## Band gap, basal-plane thermal expansion coefficient at 300 K and transverse speed of sound of crystals that contain magnesium

Here we look at 8 crystals that contain magnesium. For each one, the band gap, basal-plane thermal expansion coefficient at 300 K and transverse speed of sound were computed with PBEsol, using VASP, and the results are collected in the table.

| crystal | structure | band gap (eV) | basal-plane thermal expansion coefficient at 300 K (×10⁻⁶/K) | transverse speed of sound (km/s) |
|---|---|---|---|---|
| CaMgGe2O6 | R-3 | 3.97 | 7.26 | 3.914 |
| BaMg2P2 | P-3m1 | 1.09 | 10.66 | 3.428 |
| BaMg2As2 | P-3m1 | 1.04 | 11.63 | 2.880 |
| MgZn2TeS2 | P3m1 | 0.46 | 7.64 | 2.409 |
| MgPb2SeS2 | P-3m1 | 0.22 | 15.59 | 2.133 |
| Mg3Sb2 | P-3m1 | 0.18 | 16.32 | 2.158 |
| LiMg | WC type | 0.00 | 24.24 | 2.727 |
| MgB2 | P6/mmm | 0.00 | 5.68 | 6.837 |

In this table, basal-plane thermal expansion coefficient at 300 K and transverse speed of sound tend to pull against each other, with a larger basal-plane thermal expansion coefficient at 300 K in most cases pairing with a lower transverse speed of sound. The trend breaks for BaMg2As2 and MgZn2TeS2: BaMg2As2 has a larger basal-plane thermal expansion coefficient at 300 K (11.63 ×10⁻⁶/K, against 7.64 ×10⁻⁶/K for MgZn2TeS2), but the transverse speed of sound of BaMg2As2 is higher, at 2.880 km/s against 2.409 km/s. LiMg and MgPb2SeS2 break the trend as well: LiMg has the larger basal-plane thermal expansion coefficient at 300 K (24.24 ×10⁻⁶/K against 15.59 ×10⁻⁶/K), yet its transverse speed of sound of 2.727 km/s is higher than the 2.133 km/s of MgPb2SeS2.

Keep in mind that PBEsol tends to give band gaps that are smaller than measured values. We cannot tell from these calculations whether all of the crystals can be made. Some of them exist only on paper.